Formation energy and volume per atom of crystals that contain gallium

Using CP2K, the formation energy and volume per atom were calculated at the optB88-vdW level for 17 crystals that contain gallium, and the values are summarised in the following table.

```
crystal,formation energy (eV/atom),volume per atom (Å³)
Y3Sc2GaN6 (Cm),-1.723,13.276
YGaN2 (R-3m),-1.014,12.289
LaGaPd2Sb (Pma2),-0.804,22.103
Ga2CdS4 (spinel),-0.760,20.977
GaCuS2 (I-42d),-0.722,19.418
Y3GaC (Pm-3m),-0.571,22.819
Al6GaSbAs6 (R3m),-0.529,24.556
Al6GaBiAs6 (R3m),-0.479,24.925
GaInAsCl (R3m),-0.472,29.919
Ga3Pt2Sn (R3m),-0.463,20.059
GaInTeS (Fmmm),-0.412,28.290
AlGa4As5 (Imm2),-0.390,23.969
AlGa4Sb2As3 (Cm),-0.291,26.457
Ga5BAs2N4 (P3m1),-0.283,14.101
AlGa3Sb2As2 (Pm),-0.274,26.941
AlGa4Sb3As2 (Imm2),-0.252,27.792
GaIn2Sb2As (P3m1),-0.137,32.538
```

- The volume per atom and the formation energy broadly increase together across the table.
- The comparison of Al6GaSbAs6 with Ga5BAs2N4 runs counter to this trend. Although Al6GaSbAs6 has the larger volume per atom of the two (24.556 Å³ against 14.101 Å³), its formation energy is lower (−0.529 eV/atom against −0.283 eV/atom).
- Another departure from the tendency concerns GaInAsCl and AlGa4Sb2As3, with volume per atom values of 29.919 Å³ and 26.457 Å³ and formation energy values of −0.472 eV/atom and −0.291 eV/atom, respectively, so that the larger volume per atom is here accompanied by the lower formation energy.
- Of the crystals in the table, 3 contain nitrogen. Their mean volume per atom is 13.222 Å³, whereas the remaining crystals average 25.055 Å³.

It should be borne in mind that some of these crystals are purely hypothetical, and calculations of this type do not reveal which of them can be made.